Values of gap between filled and empty levels and maximum shift of a host atom for point defects in crystals that contain nitrogen

Values of gap between filled and empty levels and maximum shift of a host atom are given for 8 point defects in crystals that contain nitrogen. They were obtained from r2SCAN calculations run in VASP.

| crystal | crystal structure | defect | gap between filled and empty levels (eV) | max. shift of a host atom (Å) |
|---|---|---|---|---|
| Hf3N4 | I-43d | N vacancy, cell of 27 atoms | 0.0 | 0.107 |
| ScAl2N3 | Cm | Al-on-Sc antisite (site 2 of 2), cell of 36 atoms | 4.0 | 0.214 |
| InN | wurtzite | C interstitial, cell of 37 atoms | 0.0 | 0.915 |
| Y2Sc2AlN5 | Cm | Al-on-Y antisite (site 1 of 2), cell of 30 atoms | 1.0 | 0.196 |
| Hf3Si3N8 | C2 | Hf vacancy (site 1 of 2), cell of 27 atoms | 0.7 | 1.167 |
| Sc3InN4 | Pm-3m | In-on-Sc antisite, cell of 32 atoms | 0.9 | 0.074 |
| Al5GaN6 | P31m | O interstitial, cell of 37 atoms | 4.2 | 0.552 |
| AlIn3N4 | Pm | In-on-Al antisite, cell of 32 atoms | 0.7 | 0.235 |

Sorting by maximum shift of a host atom does not bring the values of gap between filled and empty levels into any recognizable order. Mean maximum shift of a host atom: 0.161 Å for the 3 crystals that contain scandium, 0.595 Å for the rest. Extremes of maximum shift of a host atom: maximum 1.167 Å (the Hf vacancy in Hf3Si3N8), minimum 0.074 Å (the In-on-Sc antisite in Sc3InN4).